# Band gap and Young's modulus for crystals of three elements

Given below: band gap and Young's modulus of 9 crystals of three elements. All values were calculated with PBE, using the unnamed code.

```
crystal,structure,band gap (eV),Young's modulus (GPa)
In3Sb2As,I-4m2,0.000,52.55
AuPtSn8,C222,0.000,56.41
La2MgIn9,P-3m1,0.000,60.45
YAlIn2,P4/mmm,0.000,80.01
Mg3ZnSe4,Pm-3m,0.000,97.84
Si4Ge3Sn,Fmm2,0.294,118.57
TiNbMo2,Imm2,0.000,177.83
PbZrO3,cubic perovskite,2.334,199.53
Sc4InN5,C2/m,0.767,318.14
```

In most cases, the crystal with the larger band gap also has the higher Young's modulus. Si4Ge3Sn and TiNbMo2 go against this. Si4Ge3Sn has the larger band gap (0.294 eV against 0.000 eV), yet its Young's modulus is lower: 118.57 GPa against 177.83 GPa. The Young's modulus is highest for Sc4InN5 (318.14 GPa) and lowest for In3Sb2As (52.55 GPa).